### Volume per atom and density of crystals of space group I4_1/a

The 10 crystals of space group I4_1/a in this table are compared by volume per atom and density. The calculations used MACE-MPA-0 and were run in MACE 0.3.16. The mean atomic mass follows from the formula of each crystal and therefore does not depend on the calculations.

| crystal | mean atomic mass (u) | volume per atom (Å³) | density (g/cm³) |
|---|---|---|---|
| ScVO4 | 26.65 | 10.88 | 4.1 |
| CaCu2O4 | 33.02 | 11.46 | 4.8 |
| ScTaO4 | 48.32 | 11.23 | 7.1 |
| LuVO4 | 48.32 | 11.69 | 6.9 |
| ZnAg2O4 | 49.30 | 12.12 | 6.8 |
| BaMoO4 | 49.55 | 17.59 | 4.7 |
| NbBiO4 | 60.98 | 13.77 | 7.4 |
| BaWO4 | 64.19 | 17.64 | 6.0 |
| TaO2 | 70.98 | 11.92 | 9.9 |
| CaAu2O4 | 71.14 | 13.58 | 8.7 |

The volume per atom is largest for BaWO4 (17.64 Å³) and smallest for ScVO4 (10.88 Å³). As a rule, a larger volume per atom goes with a higher mean atomic mass, though not in every case. The tendency does not hold for BaMoO4 and TaO2. The volume per atom of BaMoO4, 17.59 Å³, is larger than that of TaO2, 11.92 Å³, but its mean atomic mass, 49.55 u, is lower than the 70.98 u of TaO2.